The following table lists 8 crystals of space group Pmm2 together with their density and volume per atom, values that were obtained from SevenNet-l3i5 calculations carried out in SevenNet. The mean atomic mass listed in the table is not a result of the calculations but follows directly from the chemical formula.

| crystal | mean atomic mass (u) | density (g/cm³) | volume per atom (Å³) |
|---|---|---|---|
| Al3BSb2As2 | 60.64 | 4.16 | 24.2 |
| Ag3Sb | 111.34 | 9.09 | 20.3 |
| Ni4BiAs3 | 83.56 | 8.70 | 16.0 |
| Mg3Mn2Cd3O8 | 40.50 | 5.79 | 11.6 |
| CoNiSi2 | 43.45 | 6.36 | 11.3 |
| YScAl2N4 | 30.48 | 4.63 | 10.9 |
| NbWCN | 75.69 | 11.55 | 10.9 |
| TaVN2 | 64.98 | 10.80 | 10.0 |

Of all the crystals listed, NbWCN shows the highest density (11.55 g/cm³), while the lowest density belongs to Al3BSb2As2 (4.16 g/cm³). On the whole, crystals with a higher mean atomic mass also tend to have a higher density, although the tendency is not without exceptions. The comparison between Al3BSb2As2 and Mg3Mn2Cd3O8 does not fit this picture. The mean atomic mass of Al3BSb2As2 is 60.64 u, higher than the 40.50 u of Mg3Mn2Cd3O8, but the density of Al3BSb2As2 is lower, at 4.16 g/cm³ compared with 5.79 g/cm³. Although the atoms of Al3BSb2As2 are heavier, it is the less dense of the two, because they take up more room, with a volume per atom of 24.2 Å³ against 11.6 Å³ for Mg3Mn2Cd3O8.